## Crystals of space group P4mm that contain tin compared by band gap, formation energy, volume per atom and density

Here we look at 6 crystals of space group P4mm that contain tin. For each one, the band gap, formation energy, volume per atom and density were computed with PBE, using SIESTA, and the results are collected in the table.

```json
[
  {"crystal": "ZrTiSn2O6", "band gap (eV)": 1.2, "formation energy (eV/atom)": -2.4110, "volume per atom (Å³)": 14.2, "density (g/cm³)": 5.52},
  {"crystal": "SrSn2PbO6", "band gap (eV)": 0.4, "formation energy (eV/atom)": -1.7245, "volume per atom (Å³)": 14.5, "density (g/cm³)": 7.21},
  {"crystal": "ZrSnPb2O6", "band gap (eV)": 1.9, "formation energy (eV/atom)": -1.9361, "volume per atom (Å³)": 14.8, "density (g/cm³)": 8.08},
  {"crystal": "InAg9AuSn", "band gap (eV)": 0.0, "formation energy (eV/atom)": -0.0232, "volume per atom (Å³)": 18.9, "density (g/cm³)": 10.25},
  {"crystal": "Zn4SnTe4Se", "band gap (eV)": 0.0, "formation energy (eV/atom)": 0.0369, "volume per atom (Å³)": 28.8, "density (g/cm³)": 5.59},
  {"crystal": "Sn3Sb5", "band gap (eV)": 0.0, "formation energy (eV/atom)": 0.0167, "volume per atom (Å³)": 31.2, "density (g/cm³)": 6.43}
]
```

Averaged over the 3 crystals that contain oxygen, the band gap is 1.2 eV, compared with 0.0 eV for the remaining crystals. As a rough rule, crystals with a larger band gap tend to have a lower formation energy. The trend breaks for ZrSnPb2O6 and ZrTiSn2O6: ZrSnPb2O6 has a larger band gap (1.9 eV, against 1.2 eV for ZrTiSn2O6), but the formation energy of ZrSnPb2O6 is higher, at -1.9361 eV/atom against -2.4110 eV/atom.